The table below lists the band gap, mean nearest-neighbour distance and formation energy of 17 crystals that contain strontium, calculated with r2SCAN in VASP. Whether all of these crystals can be made is beyond what such calculations show, and some are only known on paper.

```
crystal,structure,band gap (eV),mean nearest-neighbour distance (Å),formation energy (eV/atom)
SrVP2,Cmce,0.00,2.437,-0.84
SrHf2SnO6,Amm2,3.82,2.104,-3.23
Sr2RuS2O2,Imm2,0.00,2.310,-1.75
Sr4Al3InSn4,P3m1,0.00,2.980,-0.55
SrZrO3,Cmcm,4.07,2.197,-3.64
SrLi2Ta2O7,I4/mmm,2.66,2.034,-3.08
SrSe2,I4/mmm,0.97,2.685,-1.46
Sr2BiSb2P,Imma,0.00,2.822,-0.66
SrMg2,P6_3/mmc,0.00,3.346,-0.11
SrPd2SbAs,I4mm,0.00,2.748,-0.82
Sr4Pd8BiSbAs4P2,I4mm,0.00,2.683,-0.80
SrSn2Sb2,P-3m1,0.00,3.068,-0.32
Sr2RuO4,I4/mmm,0.00,2.119,-2.37
Sr2TiRuO6,I4/m,0.00,2.106,-2.81
Sr3Hf2SnO9,P4/mmm,3.76,2.208,-3.31
SrSnSe3,P6_3mc,0.00,2.771,-0.96
SrLaZr2O6,I-42m,0.00,2.203,-3.55
```

The mean nearest-neighbour distance ranges from 2.034 Å for SrLi2Ta2O7 up to 3.346 Å for SrMg2. There is a clear tendency in the table. Crystals whose mean nearest-neighbour distance is larger usually have a formation energy that is higher. One pair that goes against it is SrZrO3 (mean nearest-neighbour distance 2.197 Å, formation energy -3.64 eV/atom) and SrLi2Ta2O7 (mean nearest-neighbour distance 2.034 Å, formation energy -3.08 eV/atom). SrZrO3 has the larger mean nearest-neighbour distance, yet its formation energy is lower.